Calculated band gap and mean nearest-neighbour distance for films with (11-20) faces that contain chlorine

This table holds the band gap and mean nearest-neighbour distance of 7 films with (11-20) faces that contain chlorine. The numbers come from PBEsol calculations run in Quantum ESPRESSO 7.5.

```
crystal,crystal structure,film,band gap (eV),mean nearest-neighbour distance (Å)
RbKCl2(11-20),R-3m,11.3 Å,4.33,3.09
Na5BrCl4(11-20),R-3m,8.0 Å,4.06,2.72
Na3YCl6(11-20),R-3,14.1 Å,4.56,2.63
SrClF(11-20),P6_3/mmc,6.2 Å,4.78,2.51
Cd2PCl(11-20),P3m1,8.6 Å,0.89,2.49
Li2Ag2BrCl3(11-20),R3m,9.5 Å,2.30,2.41
KClO3(11-20),R3m,11.4 Å,5.25,1.76
```

Band gap and mean nearest-neighbour distance seem unrelated in this set of crystals. Neither follows the other in a clear way.